### Crystals that contain cadmium, with calculated bulk modulus and lattice thermal conductivity at 300 K

This entry gives bulk modulus and lattice thermal conductivity at 300 K for 8 crystals that contain cadmium. The values come from PBEsol calculations in Quantum ESPRESSO.

| crystal | structure | bulk modulus (GPa) | lattice thermal conductivity at 300 K (W/(m K)) |
|---|---|---|---|
| CsCdF3 | cubic perovskite | 62 | 1.40 |
| CdHgS2 | P3m1 | 61 | 2.02 |
| CdAs2 | I4_122 | 45 | 3.00 |
| CaCd2P2 | P-3m1 | 63 | 3.44 |
| Cd2TeS | P-4m2 | 50 | 4.33 |
| MgCdO2 | Pmmn | 149 | 6.70 |
| CdGeN2 | R-3m | 189 | 7.55 |
| CdP2O6 | P-31m | 179 | 16.50 |

For lattice thermal conductivity at 300 K, the top value is 16.50 W/(m K), for CdP2O6. The bottom value is 1.40 W/(m K), for CsCdF3. A higher bulk modulus mostly goes with a higher lattice thermal conductivity at 300 K in this table. An example that breaks the trend is CsCdF3, whose bulk modulus of 62 GPa is higher than the 45 GPa of CdAs2, but whose lattice thermal conductivity at 300 K of 1.40 W/(m K) is lower than the 3.00 W/(m K) of CdAs2.